## Crystals of two elements compared by elastic constant C11 and band gap

Each row gives one of 10 crystals of two elements. The columns hold the elastic constant C11 and band gap, as calculated with r2SCAN+rVV10 in the unnamed plane-wave code.

\begin{tabular}{lrrr}
\hline
crystal & structure & C11 (GPa) & band gap (eV) \\
\hline
CdCl2 & R-3m & 60.0 & 4.105 \\
In2S3 & R-3c & 135.8 & 1.080 \\
AlNi & CsCl type & 234.9 & 0.000 \\
Al2S3 & R-3c & 196.3 & 2.868 \\
BN & P-6m2 & 931.5 & 4.863 \\
CaPd5 & P6/mmm & 200.5 & 0.000 \\
BaO2 & I4/mmm & 142.8 & 2.634 \\
CdI2 & R-3m & 45.6 & 2.694 \\
AlN & P-6m2 & 439.4 & 2.413 \\
LaPd5 & P6/mmm & 208.3 & 0.000 \\
\hline
\end{tabular}

The elastic constant C11 ranges from 45.6 GPa for CdI2 to 931.5 GPa for BN. The elastic constant C11 and the band gap show no clear relation in this table.